Calculated band gap, density, mean nearest-neighbour distance and formation energy of crystals that contain calcium

The table below gives the band gap, density, mean nearest-neighbour distance and formation energy of 9 crystals that contain calcium. All values were calculated with r2SCAN in VASP 6.6.1.

```
crystal,structure,band gap (eV),density (g/cm³),mean nearest-neighbour distance (Å),formation energy (eV/atom)
CaZn5Te6,P-31m,0.00,6.2,2.89,-0.445
CaSi2,CdI2 type,0.00,2.5,2.61,-0.408
CaNbO3,R-3c,0.00,4.9,2.10,-3.085
CaPdH3,cubic perovskite,0.00,4.9,2.01,-0.578
Ca3Al2Si2,Immm,0.00,2.2,2.78,-0.494
Ca3MgTe8,R-3,1.99,4.7,2.89,-1.080
CaTiN2,I-42d,3.03,3.4,2.05,-1.594
CaCd3C4O12,P-1,3.72,4.2,1.49,-1.730
BaCaZr2O6,I-42m,4.24,5.4,2.20,-3.599
```

On the whole, a higher formation energy goes together with a smaller band gap in this table. One exception is Ca3MgTe8. Its formation energy is higher than that of CaNbO3 (−1.080 eV/atom against −3.085 eV/atom), and still its band gap, at 1.99 eV, is larger than that of CaNbO3, at 0.00 eV. No crystal in the table exceeds the formation energy of CaSi2, which is −0.408 eV/atom, and none falls below that of BaCaZr2O6, which is −3.599 eV/atom. If we separate the 3 crystals that contain oxygen from the rest, their mean formation energy is −2.805 eV/atom, against −0.766 eV/atom for the rest.